**Crystals of space group R-3m: calculated mean nearest-neighbour distance, density, net spin moment per atom and formation energy**

This memo covers 14 crystals of space group R-3m. Their mean nearest-neighbour distance, density, net spin moment per atom and formation energy come from PBEsol calculations run in VASP and are given in the table that follows.

```
crystal      mean nearest-neighbour distance (Å)  density (g/cm³)  net moment per atom (μB)  formation energy (eV/atom)
GdYSb2                                      3.07             7.00                     1.742                     -1.1951
CrWN2                                       2.08            11.71                     0.675                     -0.3119
Mn3Ni3Ge2                                   2.42             8.92                     0.664                     -0.1469
Ni2Cu3                                      2.47             9.38                     0.129                      0.0112
CoNi2Pt                                     2.47            12.97                     0.840                      0.0297
LiFe6Ge4                                    2.42             7.81                     0.853                     -0.2280
ErYAg6                                      2.94             9.57                     0.306                     -0.2230
MnRu3                                       2.58            11.05                     0.972                      0.4639
Mg2Mn3AlSe8                                 2.54             4.73                     0.848                     -0.6642
Co4Rh                                       2.45            10.02                     1.428                      0.0829
NiCu3                                       2.48             9.37                     0.036                      0.0003
Al2Ru5                                      2.56             9.73                     0.238                     -0.0234
VMn3Ag2O8                                   1.98             6.06                     0.732                     -1.4668
Co3Pb2                                      2.54            12.17                     0.737                      0.3193
```

Of the crystals listed, GdYSb2 has the largest net spin moment per atom (1.742 μB) and NiCu3 has the smallest net spin moment per atom (0.036 μB). The net spin moment per atom and the mean nearest-neighbour distance of these crystals do not follow each other in any clear way. With almost equal net spin moment per atom, 0.732 μB for VMn3Ag2O8 and 0.737 μB for Co3Pb2, the two crystals still differ clearly in mean nearest-neighbour distance, at 1.98 Å and 2.54 Å. The mean net spin moment per atom is 0.417 μB among the 4 crystals that contain nickel and 0.853 μB among those that do not.